Calculations with PBEsol in CP2K give the band gap and maximum atomic spin moment of the 6 crystals of three elements shown in the table. Before these calculations, the structures were relaxed with r2SCAN+rVV10. The mean atomic mass follows directly from the composition and is not a result of the calculations. Band gaps calculated with PBEsol are usually smaller than measured ones.

```
crystal,mean atomic mass (u),band gap (eV),max. spin moment of an atom (μB)
Re2Cl5O4 (P1),55.79,0.585,0.7
VPtS4 (P-3m1),62.38,0.000,1.4
Cu2ReCl6 (R-3),58.44,0.297,2.3
Ag2ReCl6 (R-3),68.29,0.530,2.4
Li2ReCl6 (R-3),45.87,0.844,2.4
MnTeS (P-6m2),71.53,0.000,3.8
```

Band gap and mean atomic mass tend to move in opposite directions, a larger band gap mostly going with a lower mean atomic mass. The tendency does not hold for Ag2ReCl6 and VPtS4: the band gap of Ag2ReCl6 is larger (0.530 eV against 0.000 eV), while its mean atomic mass is higher (68.29 u against 62.38 u).